Calculated substitution energy, change in volume per atom and distance to the site's neighbours for zinc-doped crystals that contain silicon

Below are substitution energy, change in volume per atom and distance to the site's neighbours of 9 zinc-doped crystals that contain silicon. They come from PBEsol calculations run in the unnamed plane-wave code.

| crystal | crystal structure | defect | substitution energy (eV) | change in volume (%) | mean distance to neighbours (Å) |
|---|---|---|---|---|---|
| SiO2 | P4_12_12 | Zn-doped, cell of 24 atoms | 9.3 | 2.14 | 1.86 |
| SiB3 | Imma | Zn-doped, cell of 64 atoms | 3.5 | 1.56 | 2.07 |
| CdSiP2 | I-42d | Zn-doped, cell of 32 atoms | 1.8 | 0.62 | 2.33 |
| NiIr2RuSi8 | Cmmm | Zn-doped, cell of 24 atoms | 2.4 | 0.60 | 2.51 |
| CuAgHgSiSe4 | I-4 | Zn-doped, cell of 32 atoms | −0.6 | −1.41 | 2.53 |
| VMo4Si2Ge | I4/mcm | Zn-doped, cell of 32 atoms | 0.1 | −0.24 | 2.60 |
| Co3PtSi4 | R3 | Zn-doped, cell of 32 atoms | 2.7 | 1.89 | 2.63 |
| ZrPtSi2 | Pmn2_1 | Zn-doped, cell of 32 atoms | 2.1 | 0.03 | 2.64 |
| MgSi | P-1 | Zn-doped, cell of 36 atoms | 0.8 | −0.71 | 2.75 |

The change in volume per atom and the substitution energy tend to rise together. One exception involves Zn-doped CdSiP2 and Zn-doped NiIr2RuSi8. Of the two, Zn-doped CdSiP2 has the larger change in volume per atom, 0.62 % to 0.60 %. Its substitution energy, at 1.8 eV, is lower than the 2.4 eV of Zn-doped NiIr2RuSi8.

Defects here are neutral. Atoms added or removed are exchanged with the pure elements.